## Computed defect formation energy and outward shift of the neighbours of point defects in crystals that contain aluminium

Below are defect formation energy and outward shift of the neighbours of 14 point defects in crystals that contain aluminium, calculated with PET-OMat-S using UPET.

| crystal | crystal structure | defect | defect formation energy (eV) | mean outward shift of neighbours (Å) |
|---|---|---|---|---|
| Al3Ga2In3N8 | P3m1 | Al-on-In antisite (site 1 of 3), cell of 48 atoms | −3.459 | −0.22 |
| Al5GaAs2N4 | P3m1 | As vacancy (site 1 of 2), cell of 35 atoms | −0.720 | −0.26 |
| AlBN2 | R3m | B-on-Al antisite, cell of 52 atoms | 0.048 | −0.20 |
| AlB3Sb2P2 | Cmm2 | Al vacancy, cell of 31 atoms | 0.356 | −0.26 |
| SrAlSi | P-6m2 | Al-on-Si antisite, cell of 24 atoms | 0.522 | 0.02 |
| AlGa2Sb3 | P3m1 | Ga-on-Sb antisite (site 1 of 6), cell of 36 atoms | 0.990 | −0.16 |
| InAlN2 | R3m | N vacancy (next to 1 Al), cell of 27 atoms | 1.111 | 0.22 |
| ThAl2Au2 | P4/nmm | Au vacancy (4-fold site), cell of 29 atoms | 1.928 | −0.25 |
| Zr2AlC | P6_3/mmc | Al vacancy, cell of 31 atoms | 2.295 | −0.01 |
| Al2GaInO6 | R3 | Ga-on-Al antisite (site 2 of 2), cell of 40 atoms | 2.876 | 0.06 |
| AlGa3AsP3 | R3m | Al vacancy, cell of 31 atoms | 4.209 | −0.11 |
| TiNbAlC | P-6m2 | Ti vacancy, cell of 31 atoms | 4.789 | 0.06 |
| Zr4AlGaC2 | P-6m2 | Zr vacancy (site 2 of 2), cell of 31 atoms | 4.848 | 0.15 |
| Zn2Al3GaO8 | R-3m | Zn-on-Al antisite, cell of 28 atoms | 5.709 | 0.11 |

Crystals with a higher defect formation energy mostly have a larger outward shift of the neighbours as well. The trend does not hold for the Al vacancy in AlGa3AsP3 and the N vacancy in InAlN2. Although the defect formation energy of the Al vacancy in AlGa3AsP3 is higher (4.209 eV versus 1.111 eV), its outward shift of the neighbours is smaller (−0.11 Å versus 0.22 Å).

Another case runs against the tendency. The defect formation energy of the Au vacancy in ThAl2Au2 (1.928 eV) is higher than that of the Al-on-Si antisite in SrAlSi (0.522 eV), whereas the outward shift of the neighbours of the Au vacancy in ThAl2Au2 (−0.25 Å) is smaller than the outward shift of the neighbours of the Al-on-Si antisite in SrAlSi (0.02 Å). Split by whether they contain carbon, the crystals differ in mean outward shift of the neighbours: 0.07 Å for those 3, −0.10 Å for the others.

The defects are neutral, and their energies are for atoms exchanged with the pure elements.